Calculated net spin moment per atom and density of states near the Fermi level of films with (11-20) faces

For 9 films with (11-20) faces, the table gives the net spin moment per atom and density of states near the Fermi level. These are calculated values, obtained with PBE in CP2K 2026.2. The crystal structures were relaxed beforehand with PBEsol, a different method from the one used for the values here.

| crystal | crystal structure | film | net moment per atom (μB) | DOS within 0.2 eV of the Fermi level (states/eV per atom) |
|---|---|---|---|---|
| CoNiCu(11-20) | P3m1 | 6.2 Å | 0.8 | 1.048 |
| NiCu(11-20) | WC type | 6.2 Å | 0.2 | 1.047 |
| Co3Ge2(11-20) | P-6m2 | 3.9 Å | 0.7 | 1.255 |
| CrSb(11-20) | NiAs type | 7.9 Å | 1.5 | 0.530 |
| TiN(11-20) | WC type | 10.1 Å | 0.0 | 0.653 |
| FePt(11-20) | R-3m | 5.4 Å | 1.7 | 0.909 |
| HfTiN2(11-20) | P-6m2 | 7.4 Å | 0.0 | 0.725 |
| TiCrSb2(11-20) | P-3m1 | 6.1 Å | 0.8 | 0.611 |
| SrMn2As2(11-20) | P-3m1 | 4.0 Å | 1.4 | 0.668 |

A mean net spin moment per atom of 0.3 μB is found for the 3 crystals that contain titanium, against 1.1 μB for the remaining ones. The net spin moment per atom does not appear to depend in any clear way on the density of states near the Fermi level for these crystals.